**Computed Poisson's ratio and maximum atomic spin moment for crystals of two elements**

Each row of the table belongs to one of 7 crystals of two elements and gives Poisson's ratio and maximum atomic spin moment, calculated with optB88-vdW in SIESTA 5.4.2.

```
crystal   structure  Poisson's ratio  max. spin moment of an atom (μB)
CoCl2          R-3m             0.31                               2.5
CoCl2     CdI2 type             0.31                               2.5
CoPt3    Cu3Au type             0.34                               1.9
FeCl2          R-3m             0.29                               3.6
CoIr         P4/mmm             0.26                               0.9
AlCo3    Cu3Au type             0.40                               1.3
FeCo      CsCl type             0.30                               2.8
```

Looking at the Poisson's ratio alone, the range runs from 0.26 for CoIr to 0.40 for AlCo3. The maximum atomic spin moment does not follow the Poisson's ratio in any clear way across these crystals.